Computed effective electron mass, mean nearest-neighbour distance and minimum direct gap of selected crystals that contain sulfur

For 16 crystals that contain sulfur, the table reports the effective electron mass, mean nearest-neighbour distance and minimum direct gap, computed at the SCAN level in VASP 6.6.1. The column of mean atomic mass is computed from composition, not from the calculations.

| crystal | electron mass (mₑ) | mean nearest-neighbour distance (Å) | minimum direct gap (eV) | mean atomic mass (u) |
|---|---|---|---|---|
| Sn2SO5 (C2/m) | 0.63 | 1.756 | 3.124 | 43.7 |
| Pb2SO5 (C2/m) | 0.58 | 1.783 | 3.563 | 65.8 |
| AlPS4 (I-4) | 0.84 | 2.081 | 3.073 | 31.0 |
| BeS2 (Cccm) | 0.31 | 2.085 | 1.494 | 24.4 |
| Al2CdS4 (I-4) | 0.29 | 2.293 | 3.453 | 42.1 |
| ZnAlPS (R3m) | 0.37 | 2.312 | 2.602 | 38.8 |
| Ga2CdS4 (I-4) | 0.23 | 2.320 | 2.685 | 54.3 |
| LuScAl2S6 (P2_1/c) | 1.32 | 2.354 | 1.477 | 46.6 |
| ZrGeSn2Se4S4 (C2) | 0.79 | 2.378 | 1.681 | 70.4 |
| Al2CdS4 (spinel) | 0.44 | 2.437 | 3.017 | 42.1 |
| BaTiS3 (R3m) | 0.57 | 2.515 | 1.251 | 56.3 |
| CdS (wurtzite) | 0.15 | 2.538 | 1.564 | 72.2 |
| In2CdS4 (spinel) | 0.14 | 2.566 | 1.834 | 67.2 |
| CdPbS2 (R3m) | 0.72 | 2.630 | 1.570 | 95.9 |
| CsLuCdS3 (Cmcm) | 0.58 | 2.698 | 3.230 | 86.1 |
| Ca4Te3S (Pm-3m) | 0.37 | 3.115 | 2.094 | 71.9 |

In this table, the mean nearest-neighbour distance and the effective electron mass show no clear relation. Not every crystal listed here has necessarily been made, and calculations of this kind cannot establish whether it can be. Some are known only on paper.